## The effective hole mass and band gap of crystals that contain zirconium, as calculated

For 11 crystals that contain zirconium, I calculated the effective hole mass and band gap with revPBE in SIESTA 5.4.2, and the results are in the table below. The crystal structures were relaxed with PBEsol before these calculations. Unlike the other columns, the mean atomic mass is simply worked out from the formula.

| crystal | hole mass (mₑ) | band gap (eV) | mean atomic mass (u) |
|---|---|---|---|
| ZrSi4GeN8 (Pm) | 1.291 | 2.55 | 27.73 |
| ZrSi4GeN8 (F-43m) | 1.422 | 2.97 | 27.73 |
| Zr3Si3N8 (R3) | 1.475 | 2.48 | 33.57 |
| Zr2HfSi3O12 (P2) | 2.442 | 4.78 | 35.40 |
| ZrSiC2 (P6_3mc) | 0.674 | 0.87 | 35.83 |
| Zr3TiO8 (Pmm2) | 1.615 | 2.70 | 37.46 |
| BaZrAl2O6 (I-42m) | 0.999 | 3.06 | 37.85 |
| ZrHf2Si3O12 (P1) | 2.442 | 4.92 | 40.25 |
| ZrTiPb2O6 (Amm2) | 0.565 | 2.25 | 64.95 |
| ZrHf3S8 (Pmm2) | 0.369 | 0.72 | 73.60 |
| ZrHfSnPb3O9 (Pm) | 0.796 | 2.84 | 76.93 |

Where the effective hole mass is larger, the band gap tends to be larger too. Zr3Si3N8 and BaZrAl2O6 go the other way. The effective hole mass is 1.475 mₑ for Zr3Si3N8 and 0.999 mₑ for BaZrAl2O6, so larger for Zr3Si3N8, but the band gap of Zr3Si3N8 is smaller, 2.48 eV against 3.06 eV. Another case is ZrSi4GeN8 (Pm), which has a larger effective hole mass than ZrHfSnPb3O9 (1.291 mₑ vs. 0.796 mₑ) and still ends up with a smaller band gap: 2.55 eV, compared with 2.84 eV for ZrHfSnPb3O9. The 6 crystals that contain oxygen have a mean band gap of 3.42 eV, and the others one of 1.92 eV.